Results of a calculation of net spin moment per atom and density of states near the Fermi level for crystals that contain iron

The table below lists the net spin moment per atom and density of states near the Fermi level of 11 crystals that contain iron, all of which were calculated with PBE in CP2K 2026.2. As a preliminary step, the crystal structures had been relaxed with PBEsol, and these structures were then used unchanged.

```
crystal	structure	net moment per atom (μB)	DOS within 0.2 eV of the Fermi level (states/eV per atom)
FeNi7	C2/m	0.9	1.191
FeAg3	Pmm2	0.7	0.731
Fe2Si	P6_3/mmc	1.1	0.857
FePt	C2/m	1.6	0.712
MnFe2Co	Immm	2.0	0.897
Fe3RuSn4	R3	0.6	0.923
FeCu2MoSb2	P4mm	0.0	1.421
Fe3B	Cmcm	1.5	0.760
FeMoB2	Pmc2_1	0.4	0.538
Fe3Mo3Sn2	R-3m	0.7	0.700
SrHfFe2O6	R32	0.6	0.455
```

At the upper end of the net spin moment per atom values stands MnFe2Co with 2.0 μB, and at the lower end stands FeCu2MoSb2 with 0.0 μB. Sorting the crystals by density of states near the Fermi level does not bring their net spin moment per atom into any recognizable order.

The comparison of FePt with Fe3Mo3Sn2 shows that a similar density of states near the Fermi level (0.712 states/eV per atom and 0.700 states/eV per atom) can go along with a distinctly different net spin moment per atom (1.6 μB and 0.7 μB). The 3 crystals that contain molybdenum have a mean net spin moment per atom of 0.4 μB, while the remaining crystals average 1.1 μB.